### Fermi velocity and density of states near the Fermi level of crystals of three elements

For 15 crystals of three elements, the table gives Fermi velocity and density of states near the Fermi level. The values come from PBEsol calculations that I run in VASP.

| crystal | structure | mean Fermi velocity (×10⁵ m/s) | DOS within 0.2 eV of the Fermi level (states/eV per atom) |
|---|---|---|---|
| Zn2InHg | F-43m | 16.1 | 0.35 |
| Zn2CuAu | Heusler | 13.7 | 0.24 |
| Ge2SnAs | Pmm2 | 9.5 | 0.39 |
| ZrCdBi2 | R-3m | 6.3 | 0.48 |
| CdSiAs2 | R3m | 3.9 | 0.30 |
| HgRuAs2 | R3m | 3.7 | 0.81 |
| NbBiO2 | R-3m | 3.4 | 0.77 |
| VCu2Ge | P4/mmm | 3.3 | 0.53 |
| YNbPt2 | Amm2 | 3.2 | 0.67 |
| MnAgO2 | R-3m | 2.7 | 0.50 |
| Co2AgW | P4/mmm | 2.0 | 1.32 |
| TiTeO | P3m1 | 2.0 | 0.67 |
| ZnCuO2 | P-4m2 | 2.0 | 0.65 |
| NaCdO2 | P4/mmm | 1.9 | 1.01 |
| Fe2AsBr | R3m | 1.3 | 0.82 |

I see a tendency for the density of states near the Fermi level to be lower in crystals whose Fermi velocity is higher. Compare HgRuAs2 with MnAgO2. The Fermi velocity is 3.7 ×10⁵ m/s for HgRuAs2 and 2.7 ×10⁵ m/s for MnAgO2. The density of states near the Fermi level is 0.81 states/eV per atom and 0.50 states/eV per atom. So HgRuAs2 has the higher Fermi velocity and yet the higher density of states near the Fermi level. Averaged over the crystals that contain zinc, 3 in all, the density of states near the Fermi level is 0.41 states/eV per atom. For the rest it is 0.69 states/eV per atom. The density of states near the Fermi level is highest for Co2AgW, at 1.32 states/eV per atom, and lowest for Zn2CuAu, at 0.24 states/eV per atom.